For 12 crystals with the spinel structure we compute the volumes per atom with LDA, using the unnamed code, and collect the results in the table below. The mean atomic mass does not come from the calculations. It follows directly from the formula.

| crystal | volume per atom (Å³) | mean atomic mass (u) |
|---|---|---|
| CaCo2O4 | 10.17 | 31.7 |
| MgIn2O4 | 12.41 | 45.4 |
| LiTi2O4 | 10.07 | 23.8 |
| ZnAl2O4 | 9.16 | 26.2 |
| LiMn2O4 | 8.96 | 25.8 |
| Co2CuSe4 | 16.58 | 71.0 |
| MgAl2O4 | 9.22 | 20.3 |
| V2CuSe4 | 18.58 | 68.8 |
| ZnIn2O4 | 12.27 | 51.3 |
| Cr2CuSe4 | 18.36 | 69.1 |
| Fe2CuSe4 | 16.60 | 70.2 |
| LiCo2O4 | 8.60 | 27.0 |

V2CuSe4 shows the largest volume per atom in the table (18.58 Å³), while LiCo2O4 shows the smallest (8.60 Å³). As a rule, though not without exception, the crystals with the higher mean atomic mass also show the larger volume per atom. Compare Co2CuSe4 with V2CuSe4. The mean atomic mass of Co2CuSe4 is higher (71.0 u against 68.8 u), while its volume per atom is smaller (16.58 Å³ against 18.58 Å³). Another exception involves LiCo2O4 and LiTi2O4. Although LiCo2O4 has the higher mean atomic mass of the two, 27.0 u compared with 23.8 u, its volume per atom (8.60 Å³) is smaller than that of LiTi2O4 (10.07 Å³). If we separate the 4 crystals that contain copper from the rest, their mean volume per atom is 17.53 Å³, against 10.11 Å³ for the remainder.